This table gives the maximum gap near the Fermi level and maximum atomic spin moment of 15 lead-doped crystals as calculated with HSE06 in VASP 6.6.1. Before these calculations, the crystal structures had been relaxed with r2SCAN.

```
crystal     crystal structure                      defect  max. gap near the Fermi level (eV)  max. spin moment of an atom (μB)
BN                zinc blende  Pb-doped, cell of 54 atoms                                 3.9                              0.17
Sc2Si2O7                 C2/m  Pb-doped, cell of 33 atoms                                 3.7                              0.31
LiNbO3                    R3c  Pb-doped, cell of 40 atoms                                 3.3                              0.20
La2O3                   P-3m1  Pb-doped, cell of 45 atoms                                 3.2                              0.23
Al2O3                    Pbcn  Pb-doped, cell of 40 atoms                                 2.8                              0.35
MoBiF6                    R-3  Pb-doped, cell of 32 atoms                                 2.6                              2.62
Sc2GaInO6                  R3  Pb-doped, cell of 40 atoms                                 2.0                              0.28
AlGa2InO6                  R3  Pb-doped, cell of 40 atoms                                 2.0                              0.29
Ga3AlN4                 P-43m  Pb-doped, cell of 32 atoms                                 1.7                              0.15
AlAgS2                  I-42d  Pb-doped, cell of 32 atoms                                 1.4                              0.13
ScInN2                   P3m1  Pb-doped, cell of 36 atoms                                 1.0                              0.15
AlP                  wurtzite  Pb-doped, cell of 36 atoms                                 1.0                              0.13
Al4Ga3AsP6                R3m  Pb-doped, cell of 42 atoms                                 0.8                              0.12
Sc4C3                   I-43d  Pb-doped, cell of 28 atoms                                 0.7                              0.12
IrSb3                    Im-3  Pb-doped, cell of 32 atoms                                 0.2                              0.03
```

In the maximum atomic spin moment column, the top value is found for Pb-doped MoBiF6 and the bottom value for Pb-doped IrSb3, 2.62 μB and 0.03 μB respectively. As a rule, where the maximum gap near the Fermi level is larger, the maximum atomic spin moment is larger too. The tendency does not hold for Pb-doped BN compared with Pb-doped MoBiF6. With 3.9 eV its maximum gap near the Fermi level is larger than the 2.6 eV of Pb-doped MoBiF6, while its maximum atomic spin moment of 0.17 μB is smaller than 2.62 μB.